The table below lists the formation energy, volume per atom, band gap and lattice parameter c of 10 crystals of space group P2_1 that contain sulfur, calculated with PBE in VASP.

```
crystal,formation energy (eV/atom),volume per atom (Å³),band gap (eV),c (Å)
Zr2TeSO2,-2.2167,17.4,1.605,5.96
Ba2SnPbS4,-1.3263,31.2,1.285,6.32
ZrTiS4,-1.3000,19.4,0.398,6.31
SiGeS4,-0.3789,25.3,1.859,5.95
Ni2AsPS2,-0.3416,14.9,0.000,5.64
Ru2Sb2TeS,-0.3187,20.8,0.704,6.52
Ni2SbPS2,-0.3002,16.1,0.000,5.81
CoAuAs2S2,-0.1736,17.3,0.000,5.96
Pd2TeS3,-0.1294,19.0,0.000,6.22
Ni2TeCS2,0.2019,15.9,0.000,6.01
```

The 3 crystals that contain nickel have a mean band gap of 0.000 eV, while the others average 0.836 eV. On the whole, the band gap runs against the formation energy, with a higher formation energy usually accompanied by a smaller band gap. This does not hold for SiGeS4 and Ba2SnPbS4. The formation energy of SiGeS4 is higher (−0.3789 eV/atom against −1.3263 eV/atom), while its band gap is larger (1.859 eV against 1.285 eV).